Formation energy and mean nearest-neighbour distance of crystals of four elements

Below are calculated values of the formation energy and mean nearest-neighbour distance for 14 crystals of four elements, obtained with LDA in VASP. Unlike the other columns, the mean atomic mass comes straight from the chemical formula and was not calculated.

```
crystal              formation energy (eV/atom)  mean nearest-neighbour distance (Å)  mean atomic mass (u)
MgSi2GeN4 (I-4)                         −0.9434                                 1.86                    26
BaCa2Sn3O9 (P4/mmm)                     −2.5351                                 2.17                    48
Ga2Cd3GeO8 (Cm)                         −1.6963                                 1.96                    48
Al4Sb2AsP (I-4)                         −0.3140                                 2.45                    57
Ba4Zr3PbO12 (Im-3m)                     −3.2947                                 2.25                    61
Ni3PdSiGe3 (Pm)                         −0.4463                                 2.33                    66
TaNbMoC3 (I4mm)                         −0.4085                                 2.17                    68
SrHf2PbO6 (Amm2)                        −3.3497                                 2.11                    75
ReMoSe2C2 (P2/m)                         0.6551                                 2.17                    77
RbLi2PbSe4 (I4mm)                       −0.8234                                 2.74                    78
GaGeSbSe4 (I-4m2)                       −0.1994                                 2.67                    83
Pt2Ru2Si3Ge (Pm)                        −0.6284                                 2.41                    94
GaIn2SbAs2 (P3m1)                       −0.1352                                 2.56                    95
Na2Au2TeSe (P4mm)                       −0.4102                                 2.87                   108
```

On the whole, crystals with a larger mean nearest-neighbour distance also tend to have a higher mean atomic mass, although the trend is not without exceptions. Al4Sb2AsP and ReMoSe2C2 run against this tendency. Although the mean nearest-neighbour distance of Al4Sb2AsP is larger, 2.45 Å as against 2.17 Å, its mean atomic mass (57 u) is lower than that of ReMoSe2C2 (77 u). Ba4Zr3PbO12 and SrHf2PbO6 also go against the tendency: Ba4Zr3PbO12 has the larger mean nearest-neighbour distance (2.25 Å against 2.11 Å), yet its mean atomic mass is lower than that of SrHf2PbO6 (61 u against 75 u). Across the table, the mean nearest-neighbour distance ranges from 1.86 Å for MgSi2GeN4 to 2.87 Å for Na2Au2TeSe. Although the mean nearest-neighbour distance is almost identical for Al4Sb2AsP (2.45 Å) and Pt2Ru2Si3Ge (2.41 Å), the mean atomic mass is 57 u for the former and 94 u for the latter. These calculations do not establish that all the crystals can be made, and some of them exist only on paper.